### Change in volume per atom and density of states near the Fermi level of point defects in crystals that contain niobium

The 9 point defects in crystals that contain niobium in the table below were treated with r2SCAN+D3(BJ) in the unnamed plane-wave code, and their calculated change in volume per atom and density of states near the Fermi level are listed.

| crystal | crystal structure | defect | change in volume (%) | DOS within 0.4 eV of the Fermi level (states/eV per atom) |
|---|---|---|---|---|
| Nb3Si | Pm-3n | Al-doped, cell of 32 atoms | 0.624 | 1.027 |
| Nb2WMoS8 | Pmm2 | Ta-doped, cell of 48 atoms | 0.008 | 0.394 |
| NbAu2 | P6/mmm | V-doped, cell of 27 atoms | −0.249 | 0.390 |
| Nb2GaC | P6_3/mmc | Cd-doped, cell of 32 atoms | 1.193 | 0.383 |
| NbW2MoSe8 | P3m1 | In-doped, cell of 48 atoms | 1.875 | 0.343 |
| NbW2Se2S4 | Cm | 25% Al | 2.296 | 0.325 |
| TiNbAl6 | C2/m | In-doped, cell of 24 atoms | 1.698 | 0.299 |
| Nb4N5 | I4/m | C-doped, cell of 36 atoms | 0.402 | 0.213 |
| NbW2MoS8 | Pmm2 | Br-doped, cell of 48 atoms | −0.066 | 0.185 |

Of the crystals considered, NbW2Se2S4 with 25% Al has the largest change in volume per atom, at 2.296 %, whereas V-doped NbAu2, at −0.249 %, has the smallest. No clear relationship between the density of states near the Fermi level and the change in volume per atom is apparent in this table. A similar density of states near the Fermi level does not imply a similar change in volume per atom: V-doped NbAu2 and Cd-doped Nb2GaC, at 0.390 states/eV per atom and 0.383 states/eV per atom, have changes in volume per atom of −0.249 % and 1.193 % respectively.